The table lists the calculated lattice parameter a and minimum direct gap of 9 crystals of space group P-4m2 that contain phosphorus, obtained with AM05 in VASP. Mean atomic masses are obtained from the formulas alone and are not results of the calculations.

\begin{tabular}{lrrr}
\hline
crystal & mean atomic mass (u) & a (Å) & minimum direct gap (eV) \\
\hline
Ga2AsP & 61.3 & 3.9279 & 1.089 \\
Ga3CuP2S2 & 49.8 & 3.7957 & 0.759 \\
GaBP2 & 35.6 & 3.4724 & 0.654 \\
Ga3BP2N2 & 38.7 & 3.3457 & 0.263 \\
Ga3CuP2Se2 & 61.6 & 3.8813 & 0.491 \\
Al2AsP & 40.0 & 3.9462 & 1.404 \\
Al3BP2N2 & 22.7 & 3.3207 & 0.352 \\
Ga3CuP2Te2 & 73.7 & 4.0210 & 0.327 \\
GaInP2 & 61.6 & 3.9943 & 0.969 \\
\hline
\end{tabular}

In general, the lattice parameter a is larger for crystals whose mean atomic mass is higher. Against this tendency, Ga3CuP2Se2 has a higher mean atomic mass than Al2AsP (61.6 u and 40.0 u) and still a smaller lattice parameter a (3.8813 Å and 3.9462 Å). For the 3 crystals that contain boron, the mean lattice parameter a is 3.3796 Å, compared with 3.9277 Å for the rest.

Not all of these crystals are necessarily accessible in practice. Some exist only on paper, and the calculations do not settle this.